Table of band gap, effective electron mass and formation energy: crystals of space group Cm that contain sulfur

The table gives band gap, effective electron mass and formation energy for 10 crystals of space group Cm that contain sulfur, calculated with r2SCAN+D3(BJ) in GPAW. The mean atomic mass is not a calculated result but follows from the formula.

\begin{tabular}{lrrrr}
\hline
crystal & band gap (eV) & mean atomic mass (u) & electron mass (mₑ) & formation energy (eV/atom) \\
\hline
Hf2TiSe3S3 & 0.44 & 82 & 0.56 & -1.63 \\
Sb4Te4SeS & 0.52 & 111 & 0.14 & -0.16 \\
Mo2TeSe2S & 0.52 & 85 & 0.63 & -0.70 \\
HfSn2Se4S2 & 0.62 & 88 & 0.98 & -0.83 \\
ZrSn2Se3S3 & 0.66 & 74 & 0.76 & -0.88 \\
In6Te2Se3S & 0.83 & 101 & 0.14 & -0.60 \\
W3TeSe2S3 & 0.89 & 104 & 0.62 & -0.71 \\
In4Se3S & 0.92 & 91 & 0.13 & -0.69 \\
In4TeSeS2 & 0.99 & 91 & 0.16 & -0.64 \\
HfPtSnS6 & 1.42 & 76 & 1.12 & -0.97 \\
\hline
\end{tabular}

Broadly, formation energy falls as effective electron mass rises. HfSn2Se4S2 and Hf2TiSe3S3 go against this tendency. The effective electron mass of HfSn2Se4S2 is 0.98 mₑ and that of Hf2TiSe3S3 is 0.56 mₑ, but the formation energy of HfSn2Se4S2, −0.83 eV/atom, is higher than that of Hf2TiSe3S3, −1.63 eV/atom. Of all entries, HfPtSnS6 has the largest effective electron mass (1.12 mₑ) and In4Se3S the smallest (0.13 mₑ). Split by whether they contain tin, the crystals give mean effective electron masses of 0.95 mₑ for the 3 that do and 0.34 mₑ for the others.